# Results on mean nearest-neighbour distance and formation energy for crystals that contain magnesium

Calculations with VASP at the r2SCAN level have now been completed for 14 crystals that contain magnesium, and the table gives their mean nearest-neighbour distance and formation energy.

| crystal | mean nearest-neighbour distance (Å) | formation energy (eV/atom) |
|---|---|---|
| MgSn3C4N8 (R-3m) | 1.5297 | −0.040 |
| MgAu (NiAs type) | 2.7407 | −0.482 |
| Mg2ZrSnO6 (I4/m) | 2.0789 | −2.527 |
| Mg2ZnTl (F-43m) | 3.0198 | 0.133 |
| Mg2CuCl2O2 (I4/mmm) | 2.2121 | −1.643 |
| MgZnCd2S4 (R3m) | 2.4289 | −1.034 |
| Mg3TeSeS (P3m1) | 2.5621 | −1.355 |
| MgRh2O4 (spinel) | 2.0142 | −1.538 |
| MgSnS2 (Pmm2) | 2.6465 | −0.959 |
| NaMg5 (P-62m) | 3.1972 | 0.062 |
| Mg2PCl (P-6m2) | 2.5835 | −1.115 |
| Mg2Cd2Te3Se (Fmm2) | 2.6899 | −0.876 |
| MgScAu6 (P-6m2) | 2.9003 | −0.514 |
| Mg3Zn5Te8 (Pm) | 2.6759 | −0.738 |

Crystals with a higher formation energy mostly have a larger mean nearest-neighbour distance as well, though not in every case. The trend does not hold for MgSn3C4N8 and Mg2PCl. Although MgSn3C4N8 has the higher formation energy (−0.040 eV/atom against −1.115 eV/atom), its mean nearest-neighbour distance is smaller: 1.5297 Å against 2.5835 Å. For formation energy, the range runs from −2.527 eV/atom for Mg2ZrSnO6 up to 0.133 eV/atom for Mg2ZnTl.